Calculated distance to the site's neighbours and change in volume per atom for point defects in crystals that contain ruthenium

We calculated distance to the site's neighbours and change in volume per atom for 17 point defects in crystals that contain ruthenium with PBEsol, using the unnamed code. The table gives the results.

\begin{tabular}{lrrrr}
\hline
crystal & crystal structure & defect & mean distance to neighbours (Å) & change in volume (\%) \\
\hline
Sr2LaRuO6 & R-3 & Sc-doped, cell of 40 atoms & 2.1187 & -4.30 \\
RuP2 & Pnnm & 25\% Co & 2.2854 & -2.68 \\
BaRu2As2 & I4/mmm & Ga-doped, cell of 25 atoms & 2.4569 & -0.64 \\
TiNbRu2 & P4/mmm & Co-doped, cell of 32 atoms & 2.6395 & -0.46 \\
NbRu3 & P4/mmm & 4.17\% Cu, −1.6\% biaxial strain in the (001) plane & 2.7045 & -0.35 \\
Al2Ru & Fddd & 3.12\% Si & 2.6113 & -0.21 \\
ZrRuP & Pnma & 12.5\% Hf & 2.8371 & -0.18 \\
Al3Rh2Ru & P4/mmm & Zn-doped, cell of 24 atoms & 2.5815 & -0.03 \\
Mg2Ga3Ru & R-3m & Al-doped, cell of 24 atoms & 2.8088 & 0.06 \\
RuSi & P2\_13 & 6.25\% Ir & 2.6982 & 0.30 \\
RuS2 & Pa-3 & Cl-doped, cell of 48 atoms & 2.4065 & 0.34 \\
Ru & hcp & 2.78\% Ag & 2.7136 & 0.57 \\
NiRuSiGe & P2\_1 & 12.5\% Au & 2.7363 & 1.44 \\
Ba2TiRuO6 & Fm-3m & Zr-doped, cell of 40 atoms & 2.0508 & 2.07 \\
AlRu & CsCl type & 12.5\% As & 2.6981 & 2.53 \\
BaRuO3 & P6\_3/mmc & S-doped, cell of 30 atoms & 2.2533 & 4.17 \\
RuSe2 & Pa-3 & Bi-doped, cell of 24 atoms & 2.7847 & 6.62 \\
\hline
\end{tabular}

The largest change in volume per atom is found for Bi-doped RuSe2 and the smallest change in volume per atom for Sc-doped Sr2LaRuO6, at 6.62 % and -4.30 %. Across these crystals, the distance to the site's neighbours gives no clear indication of the change in volume per atom. The distance to the site's neighbours of Al-doped Mg2Ga3Ru (2.8088 Å) is close to that of Bi-doped RuSe2 (2.7847 Å), yet their change in volume per atom differs clearly, 0.06 % against 6.62 %.